For 10 crystals that contain boron, the degree of spin polarisation near the Fermi level and maximum atomic spin moment were calculated with PBEsol, using GPAW. The values are collected below. Structural relaxation was done first, with PBE, and the calculations here were run on the resulting structures. Unlike the other columns, the mean atomic mass comes from the formula, not from the calculations.

| crystal | structure | degree of spin polarisation (%) | mean atomic mass (u) | max. spin moment of an atom (μB) |
|---|---|---|---|---|
| Co3B | P-3m1 | 49.9 | 46.90 | 1.706 |
| FeBC | P6_3mc | 26.3 | 26.22 | 2.443 |
| Fe3CoB4 | Pm | 72.6 | 33.71 | 1.245 |
| MgFeB4 | P6/mmm | 2.9 | 20.57 | 1.921 |
| Fe3NiB4 | Cm | 31.0 | 33.68 | 1.035 |
| FeB | Pnma | 73.9 | 33.33 | 1.206 |
| MgFe2B2 | I4/mmm | 45.6 | 31.52 | 1.280 |
| FeCoNi2B4 | Pmm2 | 0.4 | 34.43 | 1.133 |
| FeCoNi2B2 | Fmm2 | 37.6 | 42.30 | 1.955 |
| LuFe2B2 | I4/mmm | 17.4 | 61.66 | 1.461 |

No crystal here has a degree of spin polarisation near the Fermi level above that of FeB, which is 73.9 %, and none has one below that of FeCoNi2B4, which is 0.4 %. In this table the degree of spin polarisation near the Fermi level and the maximum atomic spin moment show no clear relation.